For 12 crystals of space group P-3m1, the Debye temperature and c-axis thermal expansion coefficient at 300 K were calculated with PET-OMAD-S using UPET 0.3.1. The results are collected in the following table.

| crystal | elastic Debye temperature (K) | c-axis thermal expansion coefficient at 300 K (×10⁻⁶/K) |
|---|---|---|
| SnPb2Se3 | 186 | 17.32 |
| SrMg2Sb2 | 260 | 32.09 |
| Cd2SnS3 | 268 | 45.05 |
| La2SO2 | 331 | 11.35 |
| Ga3Ni2 | 390 | 12.79 |
| Mg2SnS3 | 408 | 17.56 |
| IrRu | 453 | 7.50 |
| HfTaC2 | 485 | 6.48 |
| Hf2TaC3 | 519 | 5.52 |
| TaNbC2 | 570 | 0.79 |
| AlIn2N3 | 582 | 9.12 |
| YSc2N3 | 770 | 5.38 |

Across the table, the c-axis thermal expansion coefficient at 300 K tends to decrease as the Debye temperature increases, though not in every case. Not every pair follows the trend, however. Cd2SnS3 has a higher Debye temperature than SnPb2Se3, with 268 K compared with 186 K, but its c-axis thermal expansion coefficient at 300 K of 45.05 ×10⁻⁶/K is larger than the 17.32 ×10⁻⁶/K of SnPb2Se3. Another exception is found for Mg2SnS3 and La2SO2. Although Mg2SnS3 has the higher Debye temperature, at 408 K against 331 K, its c-axis thermal expansion coefficient at 300 K of 17.56 ×10⁻⁶/K is larger than the 11.35 ×10⁻⁶/K obtained for La2SO2. Averaged over the 3 crystals that contain tin, the Debye temperature is 287 K. For the others, the average is 484 K. The highest Debye temperature in the table belongs to YSc2N3 (770 K), the lowest to SnPb2Se3 (186 K).